**Calculated elastic constant C13 and minimum direct gap for crystals that contain hafnium**

For 8 crystals that contain hafnium the table gives elastic constant C13 and minimum direct gap. The numbers were calculated with WC, run in SIESTA 5.4.2.

\begin{tabular}{lrrr}
\hline
crystal & structure & C13 (GPa) & minimum direct gap (eV) \\
\hline
HfO2 & rutile & 161 & 3.8 \\
HfO2 & P4\_2/mnm & 160 & 3.8 \\
HfCdN2 & I4\_1/amd & 135 & 1.7 \\
HfGeO4 & I-4m2 & 133 & 2.9 \\
HfO2 & P4\_2/nmc & 74 & 4.6 \\
Li2HfF6 & P-31m & 44 & 7.7 \\
CsHfTlF6 & P3m1 & 24 & 5.9 \\
CsKHfF6 & P3m1 & 19 & 7.5 \\
\hline
\end{tabular}

The elastic constant C13 spans from CsKHfF6, at 19 GPa, to HfO2 (rutile), at 161 GPa. On the whole, the crystals with a higher elastic constant C13 are the ones with a smaller minimum direct gap. Take HfO2 (rutile) and HfCdN2: the elastic constant C13 is higher for HfO2 (rutile) (161 GPa against 135 GPa), but the minimum direct gap is larger (3.8 eV against 1.7 eV). For the 3 crystals that contain fluorine, the mean elastic constant C13 comes to 29 GPa. The others average 133 GPa.